# Change in volume per atom, distance to the site's neighbours and density of states near the Fermi level for a set of point defects in crystals that contain palladium

I calculated the change in volume per atom, distance to the site's neighbours and density of states near the Fermi level of 6 point defects in crystals that contain palladium with r2SCAN, using the unnamed code, and collected the results in the table below.

| crystal | crystal structure | defect | change in volume (%) | mean distance to neighbours (Å) | DOS within 0.4 eV of the Fermi level (states/eV per atom) |
|---|---|---|---|---|---|
| V2AuPdS4 | P-3m1 | Ta-doped, cell of 32 atoms | 1.7 | 2.412 | 0.40 |
| NiPd2PtGe4 | Pm | 12.5% As | 0.9 | 2.543 | 0.32 |
| ZrTiPd2Si4 | Pm | As-doped, cell of 32 atoms | 0.7 | 2.665 | 0.34 |
| Pd | fcc | 3.7% Re | -0.4 | 2.711 | 1.46 |
| TiPd3 | P6_3/mmc | 8.33% Au | 1.2 | 2.779 | 0.63 |
| In3Pd2 | P-3m1 | 5.56% Pb | 1.0 | 2.816 | 0.28 |

I find the highest density of states near the Fermi level for Pd with 3.7% Re (1.46 states/eV per atom) and the lowest density of states near the Fermi level for In3Pd2 with 5.56% Pb (0.28 states/eV per atom). The change in volume per atom and the density of states near the Fermi level do not follow each other in any clear way here.